# Crystals that contain fluorine: volume per atom and band gap

The table gives volume per atom and band gap for 8 crystals that contain fluorine, calculated with r2SCAN in VASP. The mean atomic masses are fixed by the formulas and were not calculated.

| crystal | volume per atom (Å³) | band gap (eV) | mean atomic mass (u) |
|---|---|---|---|
| CsScTl2F6 (I4/m) | 20.2 | 4.500 | 70.06 |
| Zr4HF3 (I-42m) | 15.4 | 0.000 | 52.86 |
| BaSnF6 (P2/m) | 16.2 | 1.851 | 46.25 |
| Rb2ZrF6 (P-3m1) | 17.2 | 7.535 | 41.79 |
| GaF3 (R-3c) | 11.5 | 6.095 | 31.68 |
| CaF2 (Pmc2_1) | 14.2 | 7.021 | 26.02 |
| Ca3MgF8 (Pm-3m) | 12.6 | 7.159 | 24.71 |
| BeF2 (P3_121) | 10.8 | 9.435 | 15.67 |

The largest band gap is that of BeF2, at 9.435 eV, and the smallest is that of Zr4HF3, at 0.000 eV. Band gap and mean atomic mass tend to move in opposite directions in this table. The tendency fails for Rb2ZrF6 and CaF2: band gap 7.535 eV against 7.021 eV, mean atomic mass 41.79 u against 26.02 u. The crystal with the larger band gap, Rb2ZrF6, has the higher mean atomic mass.